## Screening results: net spin moment per atom and density of states near the Fermi level for crystals of space group P-3m1

We ran r2SCAN calculations in VASP for 10 crystals of space group P-3m1. The table gives the resulting net spin moment per atom and density of states near the Fermi level for each of them. The geometries used here come from an earlier relaxation with PBEsol.

| crystal | net moment per atom (μB) | DOS within 0.2 eV of the Fermi level (states/eV per atom) |
|---|---|---|
| MnZnTe2 | 1.2 | 0.17 |
| YMn2Sb2 | 0.0 | 0.49 |
| VMnP2 | 0.4 | 0.50 |
| AlCo | 0.9 | 0.57 |
| ScMn2Sb2 | 0.0 | 0.61 |
| FeCoPd | 1.7 | 0.67 |
| Fe3Co2Pt | 2.2 | 0.83 |
| CrFeSb2 | 1.1 | 0.89 |
| Fe3Co2Pd | 2.2 | 0.96 |
| Fe3Co2Ni | 2.2 | 1.13 |

Splitting the table helps here: crystals that contain iron (5 of them) average 1.9 μB in net spin moment per atom, the remaining ones 0.5 μB. Sorting the table by net spin moment per atom shows that the density of states near the Fermi level mostly increases along with it, in the sense that a larger net spin moment per atom tends to go with a higher density of states near the Fermi level.

An exception to this trend shows up with MnZnTe2 and ScMn2Sb2. Although MnZnTe2 has the larger net spin moment per atom of the two (1.2 μB against 0.0 μB), its density of states near the Fermi level is lower, at 0.17 states/eV per atom against 0.61 states/eV per atom. FeCoPd does not follow the tendency either. Its net spin moment per atom of 1.7 μB is larger than the 1.1 μB of CrFeSb2, while its density of states near the Fermi level of 0.67 states/eV per atom is lower than that of CrFeSb2, which is 0.89 states/eV per atom.